### Maximum atomic spin moment and density of states near the Fermi level across a set of crystals that contain silicon

The following table summarises calculated maximum atomic spin moment and density of states near the Fermi level for 8 crystals that contain silicon, obtained with r2SCAN in the unnamed plane-wave code. The crystal structures used here had been relaxed beforehand with PBEsol.

```
crystal,max. spin moment of an atom (μB),DOS within 0.2 eV of the Fermi level (states/eV per atom)
SmMn2Si2 (I4/mmm),5.372,1.3
MnFePdSi (F-43m),3.417,0.3
NbMnSi2 (P2_1),2.450,0.4
MnSi (P2_13),2.046,0.4
CrFe3Si4 (R3),1.618,0.6
Co2Pt2SiGe (P-6m2),1.599,0.3
Co2Ni2SiGe (P-6m2),1.294,0.5
CrCoSi2 (P2_1),0.708,0.5
```

Neither a rising nor a falling tendency of the density of states near the Fermi level with the maximum atomic spin moment can be made out in these data.